## Density, minimum direct gap and volume per atom computed for crystals that contain caesium

For 6 crystals that contain caesium, the density, minimum direct gap and volume per atom given below were obtained from AM05 calculations performed with SIESTA 5.4.2.

| crystal | structure | density (g/cm³) | minimum direct gap (eV) | volume per atom (Å³) |
|---|---|---|---|---|
| Cs5Sr2Sb3 | I4/mmm | 4.17 | 0.468 | 47.959 |
| Cs2PdCl4 | P4/mmm | 3.41 | 1.798 | 35.712 |
| Cs2PtBr6 | Fm-3m | 5.21 | 1.239 | 33.295 |
| CsTlSnF6 | P3m1 | 5.11 | 4.774 | 20.598 |
| Cs2PtF6 | Fm-3m | 5.16 | 2.745 | 20.556 |
| CsNaSeO4 | P-3m1 | 3.82 | 3.076 | 18.552 |

- Crystals with a larger volume per atom tend to have a smaller minimum direct gap.
- Not all crystals follow this pattern. The volume per atom is larger for Cs2PdCl4 (35.712 Å³) than for Cs2PtBr6 (33.295 Å³), whereas the minimum direct gap of Cs2PdCl4 (1.798 eV) is larger than that of Cs2PtBr6 (1.239 eV).
- Of all entries, Cs5Sr2Sb3 shows the largest volume per atom, 47.959 Å³, and CsNaSeO4 the smallest, 18.552 Å³.
- Comparable values of the volume per atom (20.598 Å³ for CsTlSnF6, 20.556 Å³ for Cs2PtF6) are accompanied by distinctly different values of the minimum direct gap (4.774 eV and 2.745 eV).